Calculations with PBEsol in VASP provide the minimum direct gap and mean nearest-neighbour distance of the 11 films with (11-20) faces that contain phosphorus compiled below.

| crystal | crystal structure | film | minimum direct gap (eV) | mean nearest-neighbour distance (Å) |
|---|---|---|---|---|
| GaIn4As2P3(11-20) | R3m | 6.2 Å | 0.681 | 2.5080 |
| CaZn2P2(11-20) | P-3m1 | 8.0 Å | 1.350 | 2.4607 |
| Al2SbP(11-20) | P3m1 | 6.1 Å | 0.783 | 2.4183 |
| Ga2In3As2P3(11-20) | R3m | 4.1 Å | 1.851 | 2.4075 |
| Al2GaAs2P(11-20) | P3m1 | 5.9 Å | 0.411 | 2.3937 |
| AlGa2As2P(11-20) | P3m1 | 7.9 Å | 1.403 | 2.3876 |
| AlInP2(11-20) | P3m1 | 8.0 Å | 1.856 | 2.3842 |
| Al2AsP(11-20) | P3m1 | 5.9 Å | 1.348 | 2.3628 |
| AlGa3InP5(11-20) | R3m | 5.9 Å | 0.566 | 2.3561 |
| AlGa2AsP2(11-20) | P3m1 | 9.8 Å | 1.093 | 2.3548 |
| GaBP2(11-20) | R3m | 7.1 Å | 1.039 | 2.0325 |

The mean nearest-neighbour distance shows no systematic dependence on the minimum direct gap among these crystals. The smallest minimum direct gap in the table is that of Al2GaAs2P(11-20) (0.411 eV), and the largest minimum direct gap is that of AlInP2(11-20) (1.856 eV).